### Computed density of states near the Fermi level and lattice parameter a for a set of crystals of space group P3m1 that contain sulfur

The table lists the density of states near the Fermi level and lattice parameter a of 11 crystals of space group P3m1 that contain sulfur, which I calculated with r2SCAN+D3(BJ) in VASP.

\begin{tabular}{lrr}
\hline
crystal & DOS within 0.2 eV of the Fermi level (states/eV per atom) & a (Å) \\
\hline
VReTe3S & 0.99 & 3.489 \\
Nb2TeSe2S & 0.97 & 3.474 \\
Ta2ReSe4S2 & 0.69 & 3.387 \\
WSnTeS3 & 0.53 & 3.498 \\
TaWSe3S & 0.44 & 3.344 \\
TaMoSeS3 & 0.41 & 3.281 \\
TaWSeS3 & 0.41 & 3.279 \\
Sn2Se3S & 0.33 & 3.734 \\
NbMo2Se3S3 & 0.28 & 3.292 \\
TaWMoS6 & 0.25 & 3.223 \\
PtTeS & 0.22 & 3.824 \\
\hline
\end{tabular}

I find no clear link between the density of states near the Fermi level and the lattice parameter a in this set. At the top of the range in density of states near the Fermi level is VReTe3S with 0.99 states/eV per atom, at the bottom PtTeS with 0.22 states/eV per atom. The mean density of states near the Fermi level is 0.68 states/eV per atom for the 4 crystals that contain tellurium and 0.40 states/eV per atom for the remaining ones.